## Crystals that contain lithium compared by c-axis lattice thermal conductivity at 300 K, volume per atom and density

The table covers 6 crystals that contain lithium. For each one it lists the c-axis lattice thermal conductivity at 300 K, volume per atom and density, as calculated in UPET with PET-OMat-S+D3(BJ).

| crystal | c-axis lattice thermal conductivity at 300 K (W/(m K)) | volume per atom (Å³) | density (g/cm³) |
|---|---|---|---|
| LiZnPS4 (I-4) | 4.6 | 20.507 | 2.678 |
| LiGeBS4 (I-4) | 8.4 | 18.504 | 2.803 |
| KLiSe (P4/nmm) | 2.7 | 23.278 | 2.973 |
| LiPN2 (I-42d) | 48.8 | 9.150 | 2.991 |
| LiGeBO4 (I-4) | 21.0 | 10.073 | 3.635 |
| LiGeBSe4 (I-4) | 5.2 | 21.932 | 4.394 |

The highest c-axis lattice thermal conductivity at 300 K in the table belongs to LiPN2, at 48.8 W/(m K), and the lowest to KLiSe, at 2.7 W/(m K). Here c-axis lattice thermal conductivity at 300 K and volume per atom tend to go in opposite directions: where the c-axis lattice thermal conductivity at 300 K is higher, the volume per atom is mostly smaller. LiGeBSe4 and LiZnPS4 run against this: LiGeBSe4 has the higher c-axis lattice thermal conductivity at 300 K (5.2 W/(m K) against 4.6 W/(m K)), yet its volume per atom is larger (21.932 Å³ against 20.507 Å³). Consider LiGeBO4 21.0 W/(m K), LiGeBS4 8.4 W/(m K), LiGeBSe4 5.2 W/(m K). One element is replaced by the next one down its group each time, and each time the c-axis lattice thermal conductivity at 300 K goes down.